Here are 12 crystals that contain potassium. We calculated their band gaps with PBEsol, using GPAW. The geometries here were relaxed with PBE first. These calculations used them as they were. The mean atomic mass is here for reference. It's fixed by the formula, not computed.

| crystal | structure | band gap (eV) | mean atomic mass (u) |
|---|---|---|---|
| KCl | zinc blende | 4.6 | 37.27 |
| K2ZrZnO4 | F-43m | 1.8 | 37.35 |
| CsK3Cd2Hg2Sb4 | Pm | 0.0 | 113.60 |
| KNaPbP2 | P-4m2 | 0.0 | 66.25 |
| K2Cd2SbP | P3m1 | 0.0 | 75.96 |
| K5LiF6 | P-3m1 | 5.8 | 26.37 |
| KZrCuS3 | Cmcm | 0.6 | 48.34 |
| KNaNbSbO6 | F-43m | 2.2 | 37.27 |
| KTaO3 | Cmcm | 3.9 | 53.61 |
| KYS2 | R-3m | 2.3 | 48.03 |
| K5NaSe3 | P-62m | 1.1 | 50.60 |
| K2TaBiO6 | P4/mmm | 0.0 | 56.41 |

The band gap and the mean atomic mass mostly pull in opposite directions. The crystals with the larger band gap tend to have the lower mean atomic mass. Here's an exception. The band gap of KTaO3, 3.9 eV, is larger than the 1.8 eV of K2ZrZnO4. Even so, the mean atomic mass of KTaO3 is higher: 53.61 u, where K2ZrZnO4 has 37.35 u. We cannot tell from these calculations whether each crystal can actually be made. Some exist only on paper.